The distance to the site's neighbours and change in volume per atom of 8 point defects in crystals that contain arsenic follow, all computed in VASP with PBEsol.

```
crystal,crystal structure,defect,mean distance to neighbours (Å),change in volume (%)
Ga6AsN5,P3m1,5.56% Sn,2.1532,1.65
Al2AsP,R3m,"Zn-doped, −1% biaxial strain in the (0001) plane, cell of 28 atoms",2.3990,0.45
Al2InAs3,P3m1,"Si-doped, cell of 24 atoms",2.4437,-0.22
Al3AsPN,P3m1,"Te-doped, cell of 24 atoms",2.5950,2.97
GaIn5As2N4,P31m,"Se-doped, cell of 36 atoms",2.6213,0.46
Al2SbAs,P-4m2,25% Sn,2.6289,0.09
TaAs2,C2/m,16.7% Nb,2.8401,0.07
GaIn4As3P2,R3m,25% Te,2.8956,5.04
```

The table shows no consistent connection between change in volume per atom and distance to the site's neighbours. Of all entries, Ga6AsN5 with 5.56% Sn shows the smallest distance to the site's neighbours, 2.1532 Å, and GaIn4As3P2 with 25% Te the largest distance to the site's neighbours, 2.8956 Å.